PET-MAD-S 1.6 calculations performed in UPET provide the volume per atom, maximum zone-centre phonon frequency without LO shift and formation energy of the 16 crystals that contain indium collected here.

\begin{tabular}{lrrrr}
\hline
crystal & structure & volume per atom (Å³) & max. phonon at Γ, no LO shift (cm⁻¹) & formation energy (eV/atom) \\
\hline
InBN2 & R3m & 10.543 & 1166.31 & 0.05 \\
Ga2In3N5 & C2/m & 11.360 & 598.35 & 0.01 \\
Al2Ga3InN6 & P3m1 & 11.721 & 793.20 & -0.85 \\
InAuN2 & R-3m & 12.577 & 376.99 & 0.97 \\
Y5InN6 & C2/m & 14.429 & 554.42 & -1.67 \\
ScIn5N6 & P31m & 15.423 & 579.02 & -0.41 \\
GaIn5SbN5 & P3m1 & 17.546 & 664.34 & -0.10 \\
KInAg2F6 & Fm-3m & 17.553 & 579.61 & -2.01 \\
In4PN3 & P-43m & 17.776 & 498.30 & -0.06 \\
Zn2In3Ag3 & P-6m2 & 19.163 & 166.19 & 0.03 \\
InB3Sb4 & P-43m & 21.911 & 535.81 & 0.44 \\
InAsS2 & P-6m2 & 22.421 & 334.02 & 0.04 \\
AlInAu2S4 & P222\_1 & 22.677 & 465.97 & -0.57 \\
InAuS2 & P3m1 & 24.493 & 308.13 & -0.35 \\
GaIn3Se4 & Cmmm & 24.616 & 152.54 & -0.52 \\
GaIn4As3P2 & R3m & 26.214 & 344.68 & -0.38 \\
\hline
\end{tabular}

A comparison of the volume per atom and formation energy columns reveals no consistent trend. The formation energy ranges from −2.01 eV/atom for KInAg2F6 to 0.97 eV/atom for InAuN2. GaIn5SbN5 and KInAg2F6 have nearly the same volume per atom (17.546 Å³ and 17.553 Å³) but clearly different formation energies (−0.10 eV/atom and −2.01 eV/atom).